Here you will find 6 crystals of space group P2_1/c that contain sulfur, each with its minimum direct gap and lattice parameter c as calculated in Quantum ESPRESSO at the PBE level.

\begin{tabular}{lrr}
\hline
crystal & minimum direct gap (eV) & c (Å) \\
\hline
Li2SO4 & 6.09 & 8.38 \\
CaBeS4 & 2.14 & 6.11 \\
MgBeS4 & 2.11 & 5.86 \\
SrBeS4 & 1.17 & 5.58 \\
BaBeS4 & 0.85 & 7.39 \\
LaAgTeS & 0.71 & 7.80 \\
\hline
\end{tabular}

Knowing the lattice parameter c of a crystal in this table tells you little about its minimum direct gap. Li2SO4 has the largest lattice parameter c in the table, at 8.38 Å, and SrBeS4 the smallest, at 5.58 Å.